Calculations with HSE06@PBE in GPAW supply the ionisation energy and minimum direct gap of 16 films that contain tellurium, and the table collects the results. The structures used here were not relaxed with the same method but had been relaxed beforehand with PBE.

```
crystal,crystal structure,film,ionisation energy (eV),minimum direct gap (eV)
AlGaTeO6(100),P-42_1m,4.6 Å,9.42,3.557
AgInTe2(110),I-42d,7.0 Å,5.74,1.949
SrCdGeTe4(100),–,"13 Å, Te at the surface",5.77,1.113
ZnCdTe2(11-20),P3m1,4.5 Å,6.12,3.118
ZnBeTeS(11-20),R3m,3.9 Å,6.56,4.182
Rb2TeCl6(111),Fm-3m,6.1 Å,6.74,3.812
PbTe(110),rock salt,9.3 Å,5.09,1.475
Ge2SnTe2Se(11-20),P3m1,6.3 Å,5.09,1.207
Pb3Te2Se(11-20),P-3m1,9.1 Å,5.11,1.450
Cd2TeSe(110),–,"9 Å, Te at the surface",5.71,1.858
Ge5Te4S(010),Cm,4.2 Å,5.00,1.276
MgZnTe2(110),Pmc2_1,11.6 Å,6.00,2.718
ZnCdTeSe(11-20),R3m,6.6 Å,6.00,2.255
Zn3Te2S(010),Cm,6.3 Å,5.79,2.386
Mg6Te2SeS3(10-10),P31m,19.2 Å,6.40,3.143
Ga2Te3(010),Cc,12.9 Å,5.31,1.620
```

The minimum direct gap ranges from 1.113 eV for SrCdGeTe4(100) up to 4.182 eV for ZnBeTeS(11-20), so these two crystals mark the smallest and the largest minimum direct gap in the table. The table suggests that the minimum direct gap follows the ionisation energy in the same direction, so that a higher ionisation energy generally goes along with a larger minimum direct gap. SrCdGeTe4(100) and PbTe(110) run against this tendency. SrCdGeTe4(100) has the higher ionisation energy (5.77 eV against 5.09 eV), while its minimum direct gap of 1.113 eV is smaller than the 1.475 eV of PbTe(110).